Listed below are the longitudinal speed of sound, Debye temperature and Young's modulus of 15 crystals of two elements, as calculated with PET-OMAD-S in UPET 0.3.1. Of the listed quantities, only the mean atomic mass is not a calculated result, since the formula fixes it.

```
crystal             longitudinal speed of sound (km/s)  mean atomic mass (u)  elastic Debye temperature (K)  Young's modulus (GPa)
Au3Pt5 (I4/mmm)                                  3.696                 195.8                            186                    111
HfPt (Cmcm)                                      3.946                 186.8                            243                    168
TiIr3 (I4/mmm)                                   5.420                 156.1                            429                    451
IrSn2 (fluorite)                                 3.847                 143.2                            213                     95
CaLa3 (Cu3Au type)                               2.510                 114.2                            126                     22
Zr3Hf (Imm2)                                     4.027                 113.0                            239                     91
In4Cu (Ccce)                                     2.800                 104.6                            110                     19
CdSe (wurtzite)                                  3.528                  95.7                            175                     39
Ni4W (I4/m)                                      5.487                  83.7                            420                    259
Sc3Hf (P-6m2)                                    4.127                  78.3                            267                     76
WN2 (P6_3/mmc)                                   7.190                  70.6                            653                    540
SiGe11 (Cm)                                      4.861                  68.9                            330                    101
SrCa (P4/mmm)                                    3.249                  63.8                            167                     19
Si5C (I-4m2)                                     8.713                  25.4                            642                    158
SiO2 (rutile)                                   11.428                  20.0                           1147                    492
```

The highest longitudinal speed of sound in the table belongs to SiO2, at 11.428 km/s, and the lowest to CaLa3, at 2.510 km/s. Across the table, a higher Debye temperature is mostly found in crystals whose longitudinal speed of sound is higher.

One exception is Zr3Hf: its longitudinal speed of sound is higher than that of HfPt (4.027 km/s against 3.946 km/s), yet its Debye temperature is lower, at 239 K against 243 K. A mean longitudinal speed of sound of 8.334 km/s is found for the 3 crystals that contain silicon, and one of 4.152 km/s for all others.